# Formation energy, lattice parameter b and lattice parameter a of crystals of space group P2/m that contain sulfur

Here we give the formation energy, lattice parameter b and lattice parameter a of 15 crystals of space group P2/m that contain sulfur. The values come from optB88-vdW calculations in CP2K.

| crystal | formation energy (eV/atom) | b (Å) | a (Å) |
|---|---|---|---|
| Ge4Te2SeS | -0.20 | 4.14 | 7.161 |
| TaReW2S8 | -0.81 | 3.26 | 5.639 |
| TaPtS4 | -0.81 | 3.54 | 5.692 |
| GeSeS | -0.21 | 3.57 | 6.009 |
| HfSeS | -1.63 | 3.70 | 6.100 |
| TaV2ReS8 | -0.99 | 3.26 | 5.642 |
| Pb4Te2SeS | -0.56 | 4.52 | 7.838 |
| HfPtS4 | -1.11 | 3.62 | 5.779 |
| TaNb2ReS8 | -1.06 | 3.33 | 5.769 |
| ZrHfTi2S8 | -1.69 | 3.55 | 6.142 |
| ZrWS4 | -1.22 | 3.44 | 5.883 |
| ZrSnS4 | -1.10 | 3.69 | 5.795 |
| Sn4Te2SeS | -0.39 | 4.43 | 7.672 |
| ZrHfS4 | -1.85 | 3.66 | 5.831 |
| ZnHgPb6S8 | -0.67 | 4.32 | 7.355 |

Pb4Te2SeS has the largest lattice parameter a in the table, 7.838 Å. TaReW2S8 has the smallest, 5.639 Å. Crystals with a larger lattice parameter a mostly have a larger lattice parameter b as well. There are exceptions.

Among the departures from this tendency is ZrHfTi2S8. Its lattice parameter a of 6.142 Å exceeds the 5.795 Å of ZrSnS4, whereas its lattice parameter b (3.55 Å) is smaller than the 3.69 Å found for ZrSnS4. ZrWS4 and HfPtS4 also break the trend. The lattice parameter a of ZrWS4 is larger, at 5.883 Å against 5.779 Å. But the lattice parameter b of ZrWS4 is smaller, at 3.44 Å against 3.62 Å. In the series Ge4Te2SeS 7.161 Å, Sn4Te2SeS 7.672 Å, Pb4Te2SeS 7.838 Å, one element moves down its group. The lattice parameter a rises at each step. The mean lattice parameter a is 7.557 Å for the 3 crystals that contain tellurium, and 5.970 Å for the rest.